This table gives calculated values of the maximum atomic spin moment, maximum gap near the Fermi level and distance to the site's neighbours for 6 selenium-doped crystals, with every calculation done in the unnamed code at the PBE+D3(BJ) level.

| crystal | crystal structure | defect | max. spin moment of an atom (μB) | max. gap near the Fermi level (eV) | mean distance to neighbours (Å) |
|---|---|---|---|---|---|
| ZrHfBr8 | P2 | Se-doped, cell of 40 atoms | 0.5 | 1.7 | 2.5082 |
| VBrCl | Cm | Se-doped, cell of 36 atoms | 2.3 | 1.0 | 2.4669 |
| ScCl3 | R-3 | Se-doped, +1.5% biaxial strain in the (0001) plane, cell of 32 atoms | 0.5 | 1.9 | 2.6789 |
| Ir2Br3Cl3 | Pm | Se-doped, cell of 32 atoms | 0.3 | 0.6 | 2.3848 |
| HfTiCl8 | P2 | Se-doped, cell of 30 atoms | 0.5 | 0.9 | 2.6571 |
| CaMgCl4 | C2/m | Se-doped, cell of 36 atoms | 0.5 | 3.3 | 2.7458 |

The distance to the site's neighbours and the maximum gap near the Fermi level appear to be linked, since a larger distance to the site's neighbours generally comes with a larger maximum gap near the Fermi level in this set. Se-doped HfTiCl8 does not follow this trend, however: its distance to the site's neighbours is larger than that of Se-doped ZrHfBr8 (2.6571 Å against 2.5082 Å), yet its maximum gap near the Fermi level, 0.9 eV, is smaller than the 1.7 eV of Se-doped ZrHfBr8. Of all the crystals in the table, Se-doped CaMgCl4 has the largest maximum gap near the Fermi level at 3.3 eV, while Se-doped Ir2Br3Cl3 has the smallest maximum gap near the Fermi level at 0.6 eV.